The table below collects the Debye temperature and longitudinal speed of sound of 11 elemental crystals, all of which were calculated at the rev-vdW-DF2 level with VASP.

| crystal | elastic Debye temperature (K) | longitudinal speed of sound (km/s) |
|---|---|---|
| Ag (fcc) | 224 | 3.747 |
| Ni (fcc) | 492 | 6.072 |
| Fe (bcc) | 501 | 6.311 |
| Sn (diamond) | 193 | 3.454 |
| Be (hcp) | 1463 | 13.129 |
| C (P6_3/mmc) | 2223 | 18.012 |
| Au (fcc) | 138 | 3.150 |
| Cu (fcc) | 354 | 4.908 |
| Ge (diamond) | 325 | 4.766 |
| Ru (fcc) | 541 | 6.828 |
| W (bcc) | 370 | 5.207 |

The order of the crystals by Debye temperature coincides entirely with their order by longitudinal speed of sound. Of the crystals in the table, C has the highest Debye temperature, at 2223 K, while Au has the lowest, at 138 K.